Table of maximum gap near the Fermi level, outward shift of the neighbours, maximum atomic spin moment and defect formation energy for point defects in crystals that contain nitrogen

Calculations with PBEsol in VASP were carried out for 11 point defects in crystals that contain nitrogen, and the resulting maximum gap near the Fermi level, outward shift of the neighbours, maximum atomic spin moment and defect formation energy are collected in the table.

| crystal | crystal structure | defect | max. gap near the Fermi level (eV) | mean outward shift of neighbours (Å) | max. spin moment of an atom (μB) | defect formation energy (eV) |
|---|---|---|---|---|---|---|
| Li14P2N6O3 | P-3 | N vacancy, cell of 24 atoms | 1.82 | -0.05 | 0.05 | 4.30 |
| Y2AlN3 | R3 | N vacancy (next to 1 Al and 3 Y), cell of 23 atoms | 0.84 | -0.04 | 0.13 | 4.09 |
| Zr3Si3N8 | R3 | Zr vacancy, cell of 27 atoms | 1.98 | 0.05 | 0.39 | 11.06 |
| Si2N2O | Cmc2_1 | Si vacancy, cell of 29 atoms | 4.20 | 0.09 | 0.60 | 13.27 |
| Mg4Si3SnN8 | P-4 | N vacancy (next to 1 Si), cell of 31 atoms | 1.89 | 0.09 | 0.15 | 3.52 |
| Sc2GaN3 | P3m1 | Sc vacancy (site 1 of 4), cell of 35 atoms | 1.51 | 0.14 | 0.45 | 10.70 |
| Na3BN2 | P2_1/c | Na vacancy (4-fold site), cell of 23 atoms | 1.79 | 0.15 | 0.12 | 2.48 |
| GaInN2 | Pmc2_1 | In vacancy, cell of 31 atoms | 0.23 | 0.16 | 0.42 | 6.14 |
| Sc2AlInN4 | P3m1 | Al vacancy, cell of 31 atoms | 1.19 | 0.26 | 0.36 | 8.17 |
| Si5GeN8 | Pm | Si-on-N antisite (site 8 of 8), cell of 28 atoms | 1.40 | 0.27 | 0.23 | 8.44 |
| Al3GaB2N6 | Cm | B vacancy (site 2 of 2), cell of 35 atoms | 3.46 | 0.36 | 0.31 | 7.04 |

A higher defect formation energy mostly goes together with a larger maximum atomic spin moment in this table. An exception is found for the Si-on-N antisite in Si5GeN8 and the In vacancy in GaInN2: the Si-on-N antisite in Si5GeN8 has the higher defect formation energy of the two (8.44 eV against 6.14 eV), yet its maximum atomic spin moment is smaller (0.23 μB against 0.42 μB). Of all entries, the Si vacancy in Si2N2O has the highest defect formation energy, at 13.27 eV, while the Na vacancy in Na3BN2 has the lowest defect formation energy, at 2.48 eV. Only neutral defects are considered. Their energies are for atoms exchanged with the pure elements.